### Crystals that contain tin compared by effective electron mass and band gap

This table covers 12 crystals that contain tin and gives effective electron mass and band gap for each. The values come from vdW-DF2 calculations run in SIESTA. The geometries come from an earlier relaxation with PBEsol.

\begin{tabular}{lrr}
\hline
crystal & electron mass (mₑ) & band gap (eV) \\
\hline
TiZn2SnO6 (R3) & 1.289 & 2.716 \\
SnPbO3 (Pca2\_1) & 0.602 & 2.135 \\
SrSn2PbO6 (I-42m) & 0.421 & 1.454 \\
Al2Ga2SnO8 (C2/m) & 0.331 & 2.721 \\
SnSiO4 (I4\_1md) & 0.300 & 2.369 \\
ZrHfSnPbO6 (F-43m) & 0.281 & 2.242 \\
MgSnO3 (Pca2\_1) & 0.258 & 1.722 \\
SiSn3O8 (R-3) & 0.169 & 1.198 \\
Ge3Sn3N8 (R3) & 0.158 & 0.806 \\
ZnSnO3 (Pca2\_1) & 0.153 & 0.812 \\
Sn3N4 (I-43d) & 0.147 & 0.476 \\
SnPb4TeSe4 (R3m) & 0.125 & 0.394 \\
\hline
\end{tabular}

Band gap and effective electron mass go together, as a rule. A larger band gap mostly comes with a larger effective electron mass. ZrHfSnPbO6 breaks the tendency. With 2.242 eV, its band gap is larger than the 1.454 eV of SrSn2PbO6. Its effective electron mass of 0.281 mₑ is smaller than the 0.421 mₑ of SrSn2PbO6. The effective electron mass of TiZn2SnO6 is the largest here, at 1.289 mₑ. That of SnPb4TeSe4 is the smallest, at 0.125 mₑ. TiZn2SnO6 and Al2Ga2SnO8 have nearly the same band gap, 2.716 eV and 2.721 eV. Their effective electron mass differs clearly, 1.289 mₑ against 0.331 mₑ.